Crystals with the half-Heusler structure: lattice parameter a and elastic constant C12 from calculation

The values in the table are the lattice parameter a and elastic constant C12 of 20 crystals with the half-Heusler structure, each calculated with MACE-MPA-0 in MACE.

\begin{tabular}{lrr}
\hline
crystal & a (Å) & C12 (GPa) \\
\hline
NiReP & 5.46 & 266.29 \\
TaNiSi & 5.63 & 179.54 \\
ZnAlCo & 5.65 & 90.47 \\
NiReAs & 5.66 & 197.03 \\
TiNiGe & 5.67 & 102.62 \\
PdMoSi & 5.82 & 152.59 \\
HfNiGe & 5.86 & 109.31 \\
NiReSb & 5.87 & 141.47 \\
NbPtSi & 5.98 & 169.57 \\
NiReBi & 6.04 & 106.17 \\
NbCoPb & 6.09 & 111.98 \\
TiRuTe & 6.16 & 141.11 \\
ZrPtGe & 6.20 & 139.32 \\
HfCoBi & 6.20 & 85.60 \\
ScPdSb & 6.37 & 80.23 \\
LuNiBi & 6.40 & 58.48 \\
ScAuSn & 6.53 & 62.84 \\
LiAgTe & 6.63 & 30.56 \\
YAlAu & 6.65 & 47.80 \\
YPtBi & 6.74 & 61.69 \\
\hline
\end{tabular}

Broadly, the crystals with the larger lattice parameters a were those with the lower elastic constants C12. The tendency did not hold for NbPtSi and ZnAlCo. Although NbPtSi had the larger lattice parameter a, 5.98 Å against 5.65 Å, its elastic constant C12 was higher (169.57 GPa against 90.47 GPa). The expected order also failed to hold for TiRuTe and TiNiGe. It was TiRuTe that had the larger lattice parameter a, 6.16 Å against 5.67 Å, but the elastic constant C12 of TiRuTe was higher, 141.11 GPa against 102.62 GPa for TiNiGe. Along the series NiReP 266.29 GPa, NiReAs 197.03 GPa, NiReSb 141.47 GPa, NiReBi 106.17 GPa, in which one element moved down a group of the periodic table, the elastic constant C12 fell at every step. NiReAs and TiNiGe had nearly the same lattice parameter a, 5.66 Å and 5.67 Å, but clearly different elastic constants C12: 197.03 GPa and 102.62 GPa.